Calculated values (PBE+D3(BJ), the unnamed code) of the effective hole mass, formation energy and elastic constant C12 are tabulated for 9 crystals that contain tin.

| crystal | hole mass (mₑ) | formation energy (eV/atom) | C12 (GPa) |
|---|---|---|---|
| SnSb2O6 (R3) | 2.46 | -1.24 | 56.99 |
| ZrSnSe2S2 (P3m1) | 0.32 | -0.97 | 28.40 |
| HfSnSe2S2 (P3m1) | 0.33 | -0.97 | 28.10 |
| Sn3SeS5 (P3m1) | 0.55 | -0.51 | 32.09 |
| PtSnS4 (P-3m1) | 1.32 | -0.50 | 47.36 |
| Sn2SeS3 (P3m1) | 0.60 | -0.49 | 31.77 |
| Sn3Se2S4 (P-3m1) | 0.58 | -0.48 | 31.63 |
| SnSeS (P3m1) | 0.70 | -0.45 | 30.57 |
| ZnSnSe2 (R3m) | 0.28 | -0.40 | 23.82 |

Crystals with a higher elastic constant C12 mostly have a larger effective hole mass as well. Sn3SeS5 and SnSeS run against this. Sn3SeS5 has the higher elastic constant C12 (32.09 GPa against 30.57 GPa), but its effective hole mass, 0.55 mₑ, is smaller than the 0.70 mₑ of SnSeS. The highest elastic constant C12 in the table is found for SnSb2O6 (56.99 GPa), the lowest for ZnSnSe2 (23.82 GPa).